Listed here are 14 crystals of space group I4/mcm with their basal-plane product of resistivity and mean free path, density of states near the Fermi level and electron mean free path at 300 K. The values were calculated with PBEsol, using the unnamed plane-wave code.

| crystal | basal-plane product of resistivity and mean free path (×10⁻¹⁶ Ω m²) | DOS within 0.2 eV of the Fermi level (states/eV per atom) | electron mean free path at 300 K (nm) |
|---|---|---|---|
| InAu2 | 14.32 | 0.288 | 12 |
| Na2Au | 23.71 | 0.299 | 34 |
| In2Ni | 9.61 | 0.446 | 11 |
| CoSn2 | 12.08 | 0.487 | 11 |
| Ni2B | 9.34 | 0.604 | 11 |
| TaSb2 | 16.32 | 0.607 | 4 |
| Ta2Be | 13.58 | 0.696 | 4 |
| Ta2Co | 12.39 | 0.831 | 3 |
| VSb2 | 17.32 | 0.835 | 3 |
| Zr2Ga | 14.55 | 0.924 | 3 |
| Ta2Ni | 11.31 | 0.973 | 2 |
| Hf2Al | 16.47 | 1.013 | 3 |
| Zr2Ni | 11.18 | 1.027 | 2 |
| CuIr2 | 12.24 | 1.399 | 2 |

A longer electron mean free path at 300 K generally goes with a lower density of states near the Fermi level in this table, with some exceptions. The tendency does not hold for Na2Au and InAu2. With an electron mean free path at 300 K of 34 nm, Na2Au exceeds InAu2 (12 nm), while its density of states near the Fermi level of 0.299 states/eV per atom is higher than the 0.288 states/eV per atom of InAu2. No crystal in the table exceeds the density of states near the Fermi level of CuIr2, which is 1.399 states/eV per atom, and none falls below that of InAu2, which is 0.288 states/eV per atom.